**Calculated formation energy, net spin moment per atom and volume per atom of crystals that contain barium**

Listed in the table are the formation energy, net spin moment per atom and volume per atom of 10 crystals that contain barium, computed with PBE+U using the VASP code.

```
crystal	structure	formation energy (eV/atom)	net moment per atom (μB)	volume per atom (Å³)
Ba4CrAuO6	Cmcm	-2.417	0.000	19.3
BaSr3Mn4O12	P-6m2	-2.492	0.000	12.4
Ba2V2CrO9	P2_1	-2.679	0.143	15.6
Ba2LaMn2O7	I4/mmm	-2.810	0.583	13.9
Ba4HfCr3O12	Cmmm	-2.837	0.301	13.1
BaScVO4	Cmcm	-2.866	0.000	13.9
Ba3LaFeO6	R-3c	-2.898	0.455	17.2
Ba2ScCoO5	Imma	-2.901	0.000	15.5
BaNaFeF6	P-31c	-3.306	0.556	16.9
BaGd2Ta2O9	Aea2	-3.568	0.000	14.5
```

There is no obvious tendency connecting net spin moment per atom and volume per atom in this table, so one cannot be used to guess the other.